Shown below are 11 single layers with their mean nearest-neighbour distance and minimum direct gap. All values were calculated with r2SCAN using VASP 6.6.1.

| crystal | mean nearest-neighbour distance (Å) | minimum direct gap (eV) |
|---|---|---|
| AlBN2 | 1.53 | 3.9 |
| HgCl2 | 2.53 | 2.9 |
| WO2 | 2.04 | 2.1 |
| PbPTe3 | 2.58 | 1.6 |
| Sn3TeSeS4 | 2.62 | 1.5 |
| GePb3TeSe2S | 2.72 | 1.4 |
| Sb2Se3 | 2.66 | 1.2 |
| SnTe | 2.91 | 1.0 |
| Bi | 3.02 | 0.9 |
| Hf3Te2Se3S | 2.67 | 0.5 |
| GeSnBi4Se8 | 2.83 | 0.5 |

On the whole, the crystals whose mean nearest-neighbour distance is larger are those whose minimum direct gap is smaller. The trend does not hold everywhere. Compared with Hf3Te2Se3S, SnTe has a larger mean nearest-neighbour distance (2.91 Å against 2.67 Å), but its minimum direct gap is larger (1.0 eV against 0.5 eV). Among these crystals, the mean nearest-neighbour distance is largest for Bi and smallest for AlBN2, at 3.02 Å and 1.53 Å respectively.